The data set contains 12 films with (11-20) faces. For each, the mean nearest-neighbour distance, band gap, ionisation energy and electron affinity were calculated with PBEsol, using the unnamed code.

| crystal | crystal structure | film | mean nearest-neighbour distance (Å) | band gap (eV) | ionisation energy (eV) | electron affinity (eV) |
|---|---|---|---|---|---|---|
| Ca2BrCl3(11-20) | P-6m2 | 4.7 Å | 2.654 | 4.732 | 6.750 | 2.02 |
| Al2O3(11-20) | R3m | 9.0 Å | 1.800 | 3.361 | 6.733 | 3.37 |
| NaTaO3(11-20) | R3c | 8.2 Å | 1.991 | 2.883 | 6.537 | 3.65 |
| Be2CdHgS4(11-20) | P3m1 | 3.7 Å | 2.170 | 2.404 | 6.104 | 3.70 |
| AlIn4Sb2P3(11-20) | R3m | 4.3 Å | 2.500 | 1.577 | 5.242 | 3.67 |
| In5Sb2AsP2(11-20) | R3m | 4.4 Å | 2.582 | 1.430 | 5.092 | 3.66 |
| GaInAs2(11-20) | P3m1 | 10.3 Å | 2.486 | 0.928 | 5.012 | 4.08 |
| MgZnBeP2(11-20) | – | 8 Å, Be at the surface | 2.277 | 1.206 | 4.944 | 3.74 |
| BaNiO3(11-20) | P6_3mc | 11.2 Å | 2.015 | 0.633 | 4.711 | 4.08 |
| AlGaAsN(11-20) | P3m1 | 8.8 Å | 2.028 | 0.464 | 4.614 | 4.15 |
| Gd2O3(11-20) | P-3m1 | 3.7 Å | 2.132 | 2.425 | 4.318 | 1.89 |
| VTl2CS(11-20) | P-6m2 | 3.5 Å | 2.281 | 0.332 | 3.605 | 3.27 |

The mean nearest-neighbour distance does not follow the electron affinity in any evident way within this set. Values of the mean nearest-neighbour distance lie between 1.800 Å, for Al2O3(11-20), and 2.654 Å, for Ca2BrCl3(11-20).